## Density, band gap and volume per atom across a set of crystals of space group Cmc2_1

We calculated the density, band gap and volume per atom of 11 crystals of space group Cmc2_1 with r2SCAN+D3(BJ), running the calculations in VASP. The table gathers the results.

```
crystal,density (g/cm³),band gap (eV),volume per atom (Å³)
HgI2,6.2,2.2,40.3
In2Te3,6.0,0.5,34.1
GaInTe3,5.9,0.8,32.2
ZrGeTe4,6.3,0.5,29.8
Mg3TeSe2,3.5,3.2,28.0
In2S3,4.5,1.8,23.8
SiP,2.4,1.4,20.5
AlGaO3,4.9,3.8,9.8
LiSi2N3,3.0,5.8,9.5
AlHO2,3.2,6.3,7.8
AlB2N3,3.5,5.5,7.1
```

A crystal with a larger volume per atom will, more often than not, have a smaller band gap. Not every pair follows this rule. HgI2 has a larger volume per atom than ZrGeTe4 (40.3 Å³ against 29.8 Å³), yet its band gap is larger: 2.2 eV against 0.5 eV. If we take only the crystals that contain aluminium, there are 3 of them, and their mean band gap is 5.2 eV. The remaining ones come to 2.0 eV.